### Table of minimum direct gap and effective hole mass for crystals of four elements

The table lists the minimum direct gap and effective hole mass of 16 crystals of four elements, calculated with PBE in CP2K. All calculations use crystal structures relaxed previously with PBEsol. The mean atomic mass is taken from the formula rather than from the calculations.

\begin{tabular}{lrrrr}
\hline
crystal & structure & minimum direct gap (eV) & hole mass (mₑ) & mean atomic mass (u) \\
\hline
Y2TaNbO8 & P-4m2 & 2.454 & 2.830 & 48 \\
LaLuTa2O8 & C2 & 4.087 & 2.071 & 67 \\
ScZnInO4 & R3m & 1.846 & 1.904 & 41 \\
GaInSn2O6 & R3 & 1.494 & 1.879 & 52 \\
Mg2HfSnO6 & R3 & 3.601 & 1.857 & 44 \\
MgCdGe2O6 & Pmn2\_1 & 1.845 & 1.792 & 38 \\
KSn2BiO6 & Amm2 & 1.962 & 1.632 & 58 \\
NaTiCuN2 & P-4m2 & 1.443 & 1.479 & 32 \\
La2ZnSiO6 & P4/mmm & 2.524 & 0.689 & 47 \\
Sc2InB2N5 & R-3m & 1.141 & 0.606 & 30 \\
Zr2TiSn3O9 & Amm2 & 2.334 & 0.525 & 49 \\
Ti2SnPbO6 & Fm-3m & 1.242 & 0.377 & 52 \\
Al2GaInP4 & P3m1 & 1.185 & 0.338 & 45 \\
Al4InAs3P2 & R3m & 1.208 & 0.278 & 51 \\
Sc4AlGaAs6 & P3m1 & 0.875 & 0.257 & 61 \\
AlCuSn2P4 & I-4 & 0.747 & 0.163 & 56 \\
\hline
\end{tabular}

Where the effective hole mass is larger, the minimum direct gap is mostly larger too. GaInSn2O6 departs from this pattern relative to La2ZnSiO6. Its effective hole mass is larger, 1.879 mₑ against 0.689 mₑ, while its minimum direct gap is smaller, 1.494 eV against 2.524 eV. The effective hole mass hardly differs between GaInSn2O6 (1.879 mₑ) and Mg2HfSnO6 (1.857 mₑ), while the minimum direct gap does: 1.494 eV against 3.601 eV.